# Crystals of the NiAs type: Fermi velocity and lattice parameter c

Here are 10 crystals of the NiAs type. For each one the table gives the Fermi velocity and lattice parameter c. These are calculated values, from WC runs in GPAW.

| crystal | mean Fermi velocity (×10⁵ m/s) | c (Å) |
|---|---|---|
| VN | 2.68 | 5.2788 |
| NbAs | 3.22 | 6.9936 |
| TaN | 4.32 | 5.5795 |
| NbN | 4.74 | 5.5061 |
| PdSe | 4.89 | 5.6608 |
| BeTe | 5.56 | 5.9947 |
| PdTe | 5.97 | 5.6283 |
| AuSi | 8.63 | 5.4969 |
| PtSn | 9.87 | 5.4558 |
| AuSn | 11.45 | 5.5934 |

Do not look for a pattern between Fermi velocity and lattice parameter c here. The table shows none. Of all the crystals here, AuSn has the highest Fermi velocity: 11.45 ×10⁵ m/s. At the other end sits VN, with 2.68 ×10⁵ m/s.